Calculations with SevenNet at the SevenNet-0 level supply the formation energy and volume per atom of the 12 crystals that contain oxygen assembled in the table. The column of mean atomic masses derives from the formulas and not from the calculations.

```
crystal             formation energy (eV/atom)  mean atomic mass (u)  volume per atom (Å³)
LaYSc2O6 (P-6m2)                         -3.54                    41                 14.58
La3Y3Ta2O14 (Pm)                         -3.44                    58                 14.36
LiLaTi2O6 (Amm2)                         -3.07                    34                 12.03
SrZr2PbO6 (Pmm2)                         -2.85                    57                 15.03
Sc2GaInO6 (P-3m1)                        -2.51                    37                 12.62
LiNbO3 (C2/c)                            -2.46                    30                 12.63
Sr2SO (R-3m)                             -2.35                    56                 22.66
TiSnO4 (C2)                              -2.21                    38                 24.24
CaTiCuO4 (I4mm)                          -2.13                    31                 11.14
Li4H3BrO3 (P2_1/m)                       -1.62                    14                 12.47
NaGaInCuO4 (P3m1)                        -1.34                    42                 13.53
Ag3NO4 (P-43n)                            0.00                    50                 13.24
```

On the whole, the mean atomic mass and the volume per atom rise together: where the mean atomic mass is higher, the volume per atom is usually larger too. One pair that goes against it is La3Y3Ta2O14 and TiSnO4. Although La3Y3Ta2O14 has the higher mean atomic mass, 58 u compared with 38 u, its volume per atom of 14.36 Å³ is smaller than the 24.24 Å³ of TiSnO4. A similar exception appears for LiLaTi2O6 and LiNbO3. Here LiLaTi2O6 shows the higher mean atomic mass (34 u versus 30 u), and yet the volume per atom of LiLaTi2O6, 12.03 Å³, is smaller than the 12.63 Å³ obtained for LiNbO3. The volume per atom spans the range from 11.14 Å³ for CaTiCuO4 to 24.24 Å³ for TiSnO4.